The densities of states near the Fermi level shown below were not measured but calculated, with TPSS in VASP, for 13 crystals of three elements. The geometry of each crystal was taken from a previous relaxation, which used r2SCAN as its method. The values of mean atomic mass are not outcomes of the calculations but follow from the formula of each crystal.

| crystal | structure | mean atomic mass (u) | DOS within 0.2 eV of the Fermi level (states/eV per atom) |
|---|---|---|---|
| Hf3TiN4 | Pm-3m | 79.9 | 0.4 |
| TaRh6W | P4/mmm | 122.8 | 0.6 |
| HfMo3N4 | P-3m1 | 65.3 | 0.4 |
| TiVO4 | I-4m2 | 27.1 | 0.5 |
| Cu4AuSn | F-43m | 95.0 | 0.4 |
| Sr2MoO4 | I4/mmm | 47.9 | 0.4 |
| K2LiF6 | P-62m | 22.1 | 1.8 |
| YAgGe | P-62m | 89.8 | 0.1 |
| Hg3Te2Se | C222 | 156.0 | 0.0 |
| Ta3NbC4 | C2/m | 85.5 | 0.3 |
| HfVSi2 | R-3m | 71.4 | 0.8 |
| CsHgBr3 | cubic perovskite | 114.6 | 0.2 |
| Cr2AlC | P6_3/mmc | 35.7 | 0.8 |

- If we sort the table by density of states near the Fermi level, K2LiF6 comes out on top with 1.8 states/eV per atom, and Hg3Te2Se sits at the bottom with 0.0 states/eV per atom.
- There is a clear inverse trend between the mean atomic mass and the density of states near the Fermi level. On the whole, the crystals with a higher mean atomic mass show a lower density of states near the Fermi level.
- The comparison of TaRh6W with Ta3NbC4 goes against the trend. Although TaRh6W has the higher mean atomic mass of the two, 122.8 u rather than 85.5 u, its density of states near the Fermi level is higher: 0.6 states/eV per atom against 0.3 states/eV per atom.
- A second exception comes from HfVSi2 and TiVO4. Of the two, HfVSi2 has the higher mean atomic mass, 71.4 u against 27.1 u, yet its density of states near the Fermi level of 0.8 states/eV per atom is higher than the 0.5 states/eV per atom of TiVO4.